For 10 crystals of three elements, the formation energy and volume per atom given here were computed at the PET-OMat-S level using UPET. Unlike the other columns, the mean atomic mass is obtained from the formula rather than from the calculations.

| crystal | structure | formation energy (eV/atom) | mean atomic mass (u) | volume per atom (Å³) |
|---|---|---|---|---|
| Sc2InN3 | P2_1/m | −1.20 | 41.1 | 12.021 |
| ZrTiS4 | P-4m2 | −1.12 | 44.6 | 19.721 |
| GeSnC2 | R3m | 0.68 | 53.8 | 14.763 |
| MgAl2Cu | Cmcm | −0.18 | 35.5 | 16.511 |
| ScHfSi | P6_3/mmc | −0.50 | 83.8 | 18.589 |
| Li6VCl8 | Fm-3m | −1.84 | 25.1 | 18.315 |
| MgCd3S4 | Cmmm | −0.73 | 61.2 | 20.166 |
| Si3Ge8Sn3 | Cm | 0.07 | 73.0 | 25.412 |
| In5As3P2 | Imm2 | −0.23 | 86.1 | 28.327 |
| CaNi2Si2 | I4/mmm | −0.65 | 42.7 | 15.322 |

The volumes per atom range from 12.021 Å³ for Sc2InN3 to 28.327 Å³ for In5As3P2. The volumes per atom and mean atomic masses broadly follow each other: where the volume per atom is larger, the mean atomic mass is mostly higher too. One departure concerns Li6VCl8 and GeSnC2. The volume per atom is 18.315 Å³ for Li6VCl8 and 14.763 Å³ for GeSnC2, while the mean atomic mass is 25.1 u and 53.8 u respectively, so the mean atomic mass of Li6VCl8 is lower despite the larger volume per atom. With volumes per atom of 18.589 Å³ and 18.315 Å³, ScHfSi and Li6VCl8 are nearly alike in this respect, but their mean atomic masses, 83.8 u and 25.1 u, are clearly apart.